## Degree of spin polarisation near the Fermi level and density of states near the Fermi level of crystals that contain cobalt

For 15 crystals that contain cobalt, we calculated the degree of spin polarisation near the Fermi level and density of states near the Fermi level with r2SCAN, using Quantum ESPRESSO 7.5, and collect the results here. Geometries were relaxed with PBE before the runs reported here. The mean atomic mass column is taken from the formulas rather than computed. Calculations of this kind do not show whether all of these crystals can be made, and some exist only on paper.

| crystal | mean atomic mass (u) | degree of spin polarisation (%) | DOS within 0.2 eV of the Fermi level (states/eV per atom) |
|---|---|---|---|
| Co6WMo (P-6m2) | 79 | 10.7 | 0.62 |
| MnFeCo3Pt3 (P4mm) | 109 | 56.9 | 0.68 |
| NbCo2Ni (P4/mmm) | 67 | 55.4 | 1.18 |
| MnFeCo3Ni3 (P4mm) | 58 | 51.4 | 0.64 |
| CoMo2 (fluorite) | 84 | 13.2 | 0.97 |
| Co3RuSi4 (R3) | 49 | 46.1 | 0.46 |
| La2Co3 (Cmce) | 91 | 28.4 | 0.89 |
| FeCo (R-3m) | 57 | 65.3 | 0.70 |
| Mn3CoSi4 (R3) | 42 | 42.2 | 0.44 |
| MnCoPt (P3m1) | 103 | 62.8 | 0.72 |
| TaCo2 (cubic Laves) | 100 | 15.7 | 0.93 |
| NbAlCoNi (P4mm) | 59 | 3.9 | 0.58 |
| Na2CoNiO4 (P-3m1) | 28 | 17.0 | 0.79 |
| Fe6CoPt (P4/mmm) | 74 | 33.4 | 0.38 |
| CoCuPt (P3m1) | 106 | 58.7 | 0.80 |

In this set, the degree of spin polarisation near the Fermi level is highest for FeCo (65.3 %) and lowest for NbAlCoNi (3.9 %). No clear link between mean atomic mass and degree of spin polarisation near the Fermi level appears in these data.

MnFeCo3Ni3 and NbAlCoNi have nearly the same mean atomic mass (58 u and 59 u) but clearly different degrees of spin polarisation near the Fermi level (51.4 % and 3.9 %). Taken as a group, the 4 crystals that contain manganese have a mean degree of spin polarisation near the Fermi level of 53.3 %, while the others have one of 31.6 %.